**Calculated volume per atom and density of states near the Fermi level for crystals that contain arsenic**

I ran PBE calculations in Quantum ESPRESSO 7.5 for 16 crystals that contain arsenic and collected their volume per atom and density of states near the Fermi level in the table below.

| crystal | structure | volume per atom (Å³) | DOS within 0.2 eV of the Fermi level (states/eV per atom) |
|---|---|---|---|
| FePdAs | P-62m | 15.3 | 1.1 |
| V6SiAs | Pm-3 | 13.1 | 1.1 |
| TiAs | rock salt | 17.5 | 0.8 |
| La2AlCo2As | P4mm | 21.2 | 0.7 |
| Mn2Pb2AsP | P4mm | 21.2 | 0.6 |
| VAs | Pnma | 15.4 | 0.6 |
| NiAs | NiAs type | 14.6 | 0.6 |
| BaAs2 | P6/mmm | 28.8 | 0.5 |
| CaNi2As2 | I4/mmm | 16.9 | 0.5 |
| GaSbAs2 | P-4m2 | 29.0 | 0.5 |
| LaPd2As2 | I4/mmm | 20.0 | 0.3 |
| SnAs | rock salt | 24.4 | 0.3 |
| B2AsN | Cm | 10.9 | 0.2 |
| AlAs | NiAs type | 18.5 | 0.2 |
| ZnSnAsP | R3m | 24.8 | 0.1 |
| Ga3AsN2 | I-4m2 | 15.2 | 0.1 |

There is no clear tendency linking density of states near the Fermi level and volume per atom among these entries. Of all entries, GaSbAs2 comes out with the largest volume per atom (29.0 Å³). The smallest volume per atom is that of B2AsN, at 10.9 Å³.

These are calculated results only. They do not show whether all the crystals can be made, and some have never existed except on paper.